**Films with (110) faces: minimum direct gap and electron affinity**

The table below lists the minimum direct gap and electron affinity of 17 films with (110) faces, as calculated with HSE06@PBE in GPAW 26.7.0. The structures used here were obtained beforehand by relaxation with LDA.

```json
[
  {"crystal": "CsCl(110)", "crystal structure": "CsCl type", "film": "11.2 Å", "minimum direct gap (eV)": 5.71, "electron affinity (eV)": 0.7},
  {"crystal": "Si6PN5O3(110)", "crystal structure": "–", "film": "14 Å, P at the surface", "minimum direct gap (eV)": 2.96, "electron affinity (eV)": 3.5},
  {"crystal": "Al2Ga3N5(110)", "crystal structure": "–", "film": "8 Å, Al at the surface", "minimum direct gap (eV)": 3.28, "electron affinity (eV)": 3.3},
  {"crystal": "B5As2P3(110)", "crystal structure": "–", "film": "8 Å, As at the surface", "minimum direct gap (eV)": 2.21, "electron affinity (eV)": 4.4},
  {"crystal": "In2Si2O7(110)", "crystal structure": "C2/m", "film": "5.1 Å", "minimum direct gap (eV)": 4.25, "electron affinity (eV)": 4.5},
  {"crystal": "In3SbP2(110)", "crystal structure": "–", "film": "12 Å, Sb at the surface", "minimum direct gap (eV)": 1.09, "electron affinity (eV)": 3.6},
  {"crystal": "Si2N2O(110)", "crystal structure": "Cmc2_1", "film": "18.7 Å", "minimum direct gap (eV)": 5.50, "electron affinity (eV)": 2.4},
  {"crystal": "GaPO4(110)", "crystal structure": "C222_1", "film": "9.7 Å", "minimum direct gap (eV)": 6.01, "electron affinity (eV)": 3.4},
  {"crystal": "ZrSnS4(110)", "crystal structure": "Imma", "film": "10.2 Å", "minimum direct gap (eV)": 2.05, "electron affinity (eV)": 4.7},
  {"crystal": "BP(110)", "crystal structure": "–", "film": "8 Å, P at the surface", "minimum direct gap (eV)": 1.93, "electron affinity (eV)": 4.8},
  {"crystal": "ZrO2(110)", "crystal structure": "I4_1/amd", "film": "4.2 Å", "minimum direct gap (eV)": 4.77, "electron affinity (eV)": 1.7},
  {"crystal": "ZrSiO4(110)", "crystal structure": "I4_1/amd", "film": "4.6 Å", "minimum direct gap (eV)": 6.02, "electron affinity (eV)": 3.0},
  {"crystal": "CdO(110)", "crystal structure": "–", "film": "14 Å, Cd at the surface", "minimum direct gap (eV)": 1.02, "electron affinity (eV)": 5.8},
  {"crystal": "Si6SbN5O3(110)", "crystal structure": "–", "film": "14 Å, Sb at the surface", "minimum direct gap (eV)": 2.50, "electron affinity (eV)": 4.1},
  {"crystal": "AgInTe2(110)", "crystal structure": "I-42d", "film": "4.5 Å", "minimum direct gap (eV)": 2.33, "electron affinity (eV)": 3.5},
  {"crystal": "LiSi2N3(110)", "crystal structure": "Cmc2_1", "film": "4.6 Å", "minimum direct gap (eV)": 4.76, "electron affinity (eV)": 1.6},
  {"crystal": "Na2S(110)", "crystal structure": "antifluorite", "film": "11.3 Å", "minimum direct gap (eV)": 3.41, "electron affinity (eV)": 2.1}
]
```

The smallest minimum direct gap is obtained for CdO(110), with 1.02 eV, and the largest for ZrSiO4(110), with 6.02 eV. A larger electron affinity tends to go with a smaller minimum direct gap in this table. In2Si2O7(110) and AgInTe2(110) run against this tendency. Although In2Si2O7(110) has the larger electron affinity (4.5 eV, compared with 3.5 eV for AgInTe2(110)), its minimum direct gap of 4.25 eV is larger than the 2.33 eV of AgInTe2(110).